### Crystals of space group Pm: Poisson's ratio, longitudinal speed of sound and shear modulus

Each row is one of 7 crystals of space group Pm. The columns give the Poisson's ratio, longitudinal speed of sound and shear modulus. These were calculated in UPET with PET-MAD-S 1.6.

```
crystal      Poisson's ratio  longitudinal speed of sound (km/s)  shear modulus (GPa)
Al2Ga2P3N             0.2416                               7.156                 62.1
Si2SnN4               0.2791                               7.584                 79.9
MgZnCd2TeS3           0.3556                               4.233                 17.6
CuAg3Sb4S8            0.3412                               3.214                 12.6
Mg6Al3BS12            0.2818                               6.029                 25.9
Bi4SeS3I4             0.2846                               1.969                  7.4
ZrHfCN                0.1966                               6.530                160.0
```

The Poisson's ratio is highest for MgZnCd2TeS3 (0.3556) and lowest for ZrHfCN (0.1966). The shear modulus and the Poisson's ratio tend to move in opposite directions. A higher shear modulus mostly goes with a lower Poisson's ratio. Compare MgZnCd2TeS3 and Bi4SeS3I4. MgZnCd2TeS3 has a higher shear modulus, 17.6 GPa against 7.4 GPa. Yet its Poisson's ratio is higher, 0.3556 against 0.2846. The 4 crystals that contain sulfur have a mean Poisson's ratio of 0.3158. The others have a mean of 0.2391.

Whether all of these crystals can be made is not settled by these calculations. Some are only on paper.